A table of bulk modulus and formation energy for crystals that contain indium

For 13 crystals that contain indium, the bulk modulus and formation energy were computed with PBEsol in VASP, and the results appear in the table. No calculation was needed for the mean atomic mass, which followed from each formula.

| crystal | bulk modulus (GPa) | mean atomic mass (u) | formation energy (eV/atom) |
|---|---|---|---|
| Sc4AlInN6 (Pm) | 211 | 33.8 | −1.5182 |
| YSc2InN4 (Cmmm) | 191 | 43.7 | −1.4124 |
| In2Se2S (Cm) | 24 | 83.9 | −0.4898 |
| TmInAg2 (Heusler) | 79 | 124.9 | −0.3383 |
| AlIn4As2P3 (R3m) | 65 | 72.9 | −0.2358 |
| Al2In2SbAsP2 (Pm) | 64 | 67.8 | −0.2350 |
| In4SbAs2P (I-42m) | 54 | 95.2 | −0.1551 |
| AlGaIn2Sb3As (Pmm2) | 50 | 95.8 | −0.1011 |
| InSb (R-3m) | 56 | 118.3 | 0.0071 |
| GaInN2 (R-3m) | 200 | 53.1 | 0.0272 |
| GaIn2N3 (P-3m1) | 191 | 56.9 | 0.0780 |
| InB2Sb2As (Imm2) | 84 | 75.8 | 0.2662 |
| InN (NiAs type) | 166 | 64.4 | 0.3025 |

In this table, the mean atomic mass and the formation energy showed no clear relation to each other. No crystal in the table exceeded the formation energy of InN, which came to 0.3025 eV/atom, and none fell below the −1.5182 eV/atom of Sc4AlInN6.